Computed degree of spin polarisation near the Fermi level and net spin moment per atom of crystals that contain selenium

This table holds calculated degree of spin polarisation near the Fermi level and net spin moment per atom for 6 crystals that contain selenium. The calculations used PBE and were run in VASP 6.6.1.

```
crystal           degree of spin polarisation (%)  net moment per atom (μB)
CrSe (wurtzite)                            100.00                       2.0
HoSe (rock salt)                            90.64                       1.7
VSe (NiAs type)                             51.70                       1.1
CaVSeO2 (Amm2)                              86.43                       0.2
TaVSe5 (Pm)                                 39.60                       0.1
CoSe (NiAs type)                             3.21                       0.0
```

The highest degree of spin polarisation near the Fermi level in the table belongs to CrSe (100.00 %), the lowest to CoSe (3.21 %). Crystals with a higher degree of spin polarisation near the Fermi level mostly have a larger net spin moment per atom as well. The tendency does not hold for CaVSeO2 and VSe. With 86.43 % against 51.70 %, CaVSeO2 has the higher degree of spin polarisation near the Fermi level, but its net spin moment per atom, 0.2 μB, is smaller than that of VSe, 1.1 μB.